Listed below are the calculated density of states near the Fermi level and degree of spin polarisation near the Fermi level of 13 crystals that contain cobalt. All values come from PBEsol calculations carried out in CP2K.

```
crystal             structure  DOS within 0.2 eV of the Fermi level (states/eV per atom)  degree of spin polarisation (%)
CoPt                CsCl type                                                        1.6                            86.82
YCo2              cubic Laves                                                        1.2                            64.10
CoPt                   P4/mmm                                                        1.1                            64.01
FeCoNi                   Imm2                                                        1.1                            70.62
CoCu                     Cmmm                                                        1.0                            66.34
Cs2InCoF6               Fm-3m                                                        0.9                            91.90
Mn2CoNi                P4/mmm                                                        0.7                            51.52
CoRu3Si2Ge2                Pm                                                        0.7                            13.93
MgCoO3       cubic perovskite                                                        0.7                            77.88
Hf3Co3SiGe2               P-6                                                        0.6                             5.11
Fe3Co                  P4/mmm                                                        0.5                             7.27
ZnCoGe2S4              P4/mmm                                                        0.5                            58.03
MnCdCoSi                 P4mm                                                        0.4                             2.48
```

The highest density of states near the Fermi level in the table belongs to CoPt (CsCl type), at 1.6 states/eV per atom, and the lowest to MnCdCoSi, at 0.4 states/eV per atom. As a general tendency, the degree of spin polarisation near the Fermi level is higher where the density of states near the Fermi level is higher. An exception is found in YCo2 and Cs2InCoF6: although the density of states near the Fermi level of YCo2 is higher (1.2 states/eV per atom against 0.9 states/eV per atom), its degree of spin polarisation near the Fermi level is lower than that of Cs2InCoF6 (64.10 % against 91.90 %). Similarly, CoPt (P4/mmm) and MgCoO3 do not conform. The density of states near the Fermi level of CoPt (P4/mmm), 1.1 states/eV per atom, is higher than the 0.7 states/eV per atom of MgCoO3. Even so, the degree of spin polarisation near the Fermi level of CoPt (P4/mmm) (64.01 %) is lower than that of MgCoO3 (77.88 %). Separating the 3 crystals that contain silicon from the rest gives a mean density of states near the Fermi level of 0.6 states/eV per atom for the former and 0.9 states/eV per atom for the latter.